The electron affinity and ionisation energy of 7 films that contain indium were calculated with PBE. The program was VASP 6.6.1. The results are in the table. Structure relaxation was done earlier, with LDA.

```
crystal          crystal structure    film  electron affinity (eV)  ionisation energy (eV)
InCuTe2(110)                 I-42d   4.3 Å                    3.73                    4.73
GaInSb2(11-20)                 R3m   8.9 Å                    3.86                    4.52
InTlTe2(101)                I4/mcm   5.4 Å                    3.89                    4.85
InP(10-10)                wurtzite  14.3 Å                    4.01                    5.08
Al2InSb3(11-20)               P3m1   6.6 Å                    4.76                    4.78
In2O3(0001)                   R-3c   7.2 Å                    4.77                    6.52
InN(10-10)                wurtzite  12.2 Å                    4.79                    4.98
```

Of all the crystals, InN(10-10) has the largest electron affinity. It is 4.79 eV. At the other end stands InCuTe2(110), with 3.73 eV. There is a trend. A higher ionisation energy tends to go with a larger electron affinity.

InCuTe2(110) has a higher ionisation energy than GaInSb2(11-20) (4.73 eV against 4.52 eV). Yet its electron affinity is smaller: 3.73 eV against 3.86 eV. InTlTe2(101) and Al2InSb3(11-20) are almost alike in ionisation energy, with 4.85 eV and 4.78 eV. In electron affinity they are clearly apart, with 3.89 eV and 4.76 eV.